# Crystals of three elements and their bulk modulus and Young's modulus

Using LAMMPS at the MEAM level, we obtain the bulk modulus and Young's modulus for 9 crystals of three elements. The table below summarizes them. The mean atomic mass does not come from the calculations. It follows directly from the formula.

| crystal | structure | mean atomic mass (u) | bulk modulus (GPa) | Young's modulus (GPa) |
|---|---|---|---|---|
| FeCo4Ni3 | P3m1 | 58.46 | 207.59 | 229.9 |
| Fe2Co7Ni | P3m1 | 58.29 | 203.92 | 219.3 |
| FeCoNi | P3m1 | 57.82 | 200.11 | 203.2 |
| Fe2CoNi | I-4m2 | 57.33 | 196.99 | 181.1 |
| Fe3CoNi2 | P4/mmm | 57.31 | 190.25 | 177.5 |
| MnFeCo2 | Cmm2 | 57.16 | 185.98 | 151.9 |
| MnFe2Co2 | Fmmm | 56.90 | 182.75 | 188.1 |
| MnFeNi6 | Fm-3m | 57.87 | 178.30 | 197.8 |
| MnFe2Ni2 | P4/mmm | 56.80 | 168.30 | 160.1 |

The Young's modulus spans a range from 151.9 GPa for MnFeCo2 to 229.9 GPa for FeCo4Ni3. As a rule, though not without exception, the crystals with the higher mean atomic mass also show the higher Young's modulus. One exception concerns Fe3CoNi2 and MnFe2Co2: Fe3CoNi2 has the higher mean atomic mass, 57.31 u compared with 56.90 u, but its Young's modulus, 177.5 GPa, is lower than the 188.1 GPa of MnFe2Co2. A mean Young's modulus of 174.5 GPa characterizes the 4 crystals that contain manganese, compared with 202.2 GPa for the others.